## Calculated electron affinity and band gap of films that contain boron

CP2K calculations at the LDA level gave the electron affinity and band gap of 8 films that contain boron shown in the table. The calculations used crystal structures relaxed with PBE.

```
crystal,crystal structure,film,electron affinity (eV),band gap (eV)
BN(110),zinc blende,7.7 Å,4.61,2.3
AlBN2(11-20),P3m1,8.6 Å,2.60,2.8
BAs(110),zinc blende,10.2 Å,4.84,0.5
AlBSbAs(11-20),R3m,7.8 Å,4.52,0.3
LaB5C(110),P4mm,5.9 Å,4.84,0.2
BP(10-10),wurtzite,5.5 Å,4.76,1.0
LaBO3(010),P2_1/m,7.7 Å,2.81,3.6
AlGaInBSb4(010),Cm,4.3 Å,4.14,1.1
```

The band gap ranges from 0.2 eV for LaB5C(110) to 3.6 eV for LaBO3(010). The electron affinity and the band gap tend to change in opposite directions: crystals with a larger electron affinity mostly have a smaller band gap. One exception is BP(10-10). Its electron affinity is larger than that of AlBSbAs(11-20) (4.76 eV against 4.52 eV), but its band gap, 1.0 eV, is larger than that of AlBSbAs(11-20), 0.3 eV.